# Crystals that contain phosphorus: maximum zone-centre phonon frequency without LO shift, elastic constant C44 and mean nearest-neighbour distance

This table gives calculated values of maximum zone-centre phonon frequency without LO shift, elastic constant C44 and mean nearest-neighbour distance for 13 crystals that contain phosphorus. The calculations were done with PBEsol in VASP.

| crystal | max. phonon at Γ, no LO shift (cm⁻¹) | C44 (GPa) | mean nearest-neighbour distance (Å) |
|---|---|---|---|
| AgPO3 (Fd-3m) | 824.0 | 105 | 1.85 |
| InPO4 (I4_1/amd) | 1026.5 | 70 | 1.66 |
| GaPt5P (P4/mmm) | 363.7 | 69 | 2.52 |
| AlGa4P5 (I-4m2) | 455.4 | 66 | 2.36 |
| CaPd2P2 (I4/mmm) | 448.9 | 62 | 2.47 |
| Ga5SbP4 (I-4m2) | 366.3 | 57 | 2.39 |
| Al2GaSbP2 (I-4m2) | 411.9 | 48 | 2.43 |
| Al2Ga2Sb3P (P-4m2) | 351.0 | 40 | 2.57 |
| Ga4In3P7 (R3m) | 375.9 | 37 | 2.40 |
| KZnP (P6_3/mmc) | 326.5 | 18 | 2.70 |
| KZrPBr2 (P-6m2) | 322.1 | 17 | 2.73 |
| RbBa2PCl2 (P-6m2) | 249.3 | 11 | 3.21 |
| Cs4HgP2 (R-3m) | 320.6 | 5 | 3.05 |

The elastic constant C44 ranges from 5 GPa for Cs4HgP2 up to 105 GPa for AgPO3. Broadly speaking, where the maximum zone-centre phonon frequency without LO shift is higher, the elastic constant C44 is higher as well. Not every pair follows this. The elastic constant C44 of Al2GaSbP2 (48 GPa) is lower than that of GaPt5P (69 GPa), even though Al2GaSbP2 has a higher maximum zone-centre phonon frequency without LO shift, 411.9 cm⁻¹ against 363.7 cm⁻¹.